# Computed elastic constant C12 and elastic constant C44 for crystals of space group P-3m1

This table lists 13 crystals of space group P-3m1. For each one it gives the elastic constant C12 and elastic constant C44. All values were calculated with SevenNet-l3i5+D3(BJ) in SevenNet 0.13.0.

```
crystal       C12 (GPa)  C44 (GPa)
ScAl2InO6         156.2      121.7
YGa2InO6          124.6       93.8
CeCuSiH            92.2       51.1
ScGaCu2O4          87.0       21.6
Sr5Ta2Nb2O15       86.6       28.6
CaMg2N2            74.9       84.4
CaMg2As2           40.6       38.5
Zn2Al2Se5          40.1       11.8
Al2Cd2Se5          38.1       14.3
CaMg2Sb2           36.2       22.6
HfSn4Se10          33.7       10.3
CaMg2Bi2           33.4       17.2
ZrTiS4             30.1       17.1
```

Which crystal has the highest elastic constant C12? That's ScAl2InO6, at 156.2 GPa. The lowest belongs to ZrTiS4, at 30.1 GPa. Now compare the elastic constant C44 with the elastic constant C12. A higher elastic constant C44 mostly comes with a higher elastic constant C12. Here's an exception. The elastic constant C44 of CaMg2As2, 38.5 GPa, is higher than the 21.6 GPa of ScGaCu2O4. Even so, the elastic constant C12 of CaMg2As2 is lower: 40.6 GPa, where ScGaCu2O4 has 87.0 GPa. Average the elastic constant C12 over the 4 crystals that contain oxygen. You get 113.6 GPa. Over the rest, 46.6 GPa.